For 15 crystals with the rock-salt structure, the lattice parameter a and density were computed with PBE+D3(BJ) using CP2K, and the results are collected in the following table. The mean atomic mass listed for each crystal is fixed by its formula rather than computed.

| crystal | a (Å) | density (g/cm³) | mean atomic mass (u) |
|---|---|---|---|
| NaCl | 5.6069 | 2.2 | 29.2 |
| CaS | 5.6551 | 2.6 | 36.1 |
| MgS | 5.1980 | 2.7 | 28.2 |
| AlP | 5.0103 | 3.1 | 29.0 |
| NaI | 6.3961 | 3.8 | 74.9 |
| BaS | 6.3750 | 4.3 | 84.7 |
| CaTe | 6.2857 | 4.5 | 83.8 |
| SrTe | 6.6103 | 4.9 | 107.6 |
| BaSe | 6.5929 | 5.0 | 108.2 |
| LaP | 5.9995 | 5.2 | 84.9 |
| SnP | 5.5548 | 5.8 | 74.8 |
| CdS | 5.4610 | 5.9 | 72.2 |
| AgI | 6.0389 | 7.1 | 117.4 |
| BiSb | 6.3362 | 8.6 | 165.4 |
| LuTe | 5.9770 | 9.4 | 151.3 |

A broad positive relation between lattice parameter a and mean atomic mass is observed: a larger lattice parameter a mostly goes with a higher mean atomic mass. Compare NaI and LuTe: the lattice parameter a is larger for NaI (6.3961 Å against 5.9770 Å), whereas the mean atomic mass of NaI is lower (74.9 u against 151.3 u). This does not follow the tendency. Similarly, the results for SrTe and BiSb do not fit the tendency. With 6.6103 Å and 6.3362 Å, respectively, the lattice parameter a is larger for SrTe, but the mean atomic mass of SrTe, 107.6 u, is lower than that of BiSb, 165.4 u. Separating the 3 crystals that contain phosphorus from the others gives mean lattice parameters a of 5.5215 Å and 6.0444 Å, respectively. LaP and LuTe have nearly the same lattice parameter a (5.9995 Å and 5.9770 Å) but clearly different mean atomic masses (84.9 u and 151.3 u).